# Crystals of space group I-42d: mean nearest-neighbour distance and formation energy

Mean nearest-neighbour distance and formation energy, calculated with r2SCAN+rVV10 in the unnamed code, for 11 crystals of space group I-42d. Values are below.

| crystal | mean nearest-neighbour distance (Å) | formation energy (eV/atom) |
|---|---|---|
| MgGeAs2 | 2.4745 | -0.345 |
| MgZnTe2 | 2.6796 | -0.764 |
| AgPN2 | 1.8264 | -0.228 |
| MgCdTe2 | 2.7938 | -0.768 |
| CuPN2 | 1.7564 | -0.327 |
| LiGaS2 | 2.3113 | -1.249 |
| HgZnTe2 | 2.6815 | -0.341 |
| LiInS2 | 2.4310 | -1.182 |
| LiAlS2 | 2.2984 | -1.529 |
| NaPN2 | 1.8256 | -0.856 |
| ScAlN2 | 1.9553 | -1.704 |

Sorting by formation energy says little about mean nearest-neighbour distance here. LiAlS2 2.2984 Å, LiGaS2 2.3113 Å, LiInS2 2.4310 Å. Going down the group, mean nearest-neighbour distance increases each time.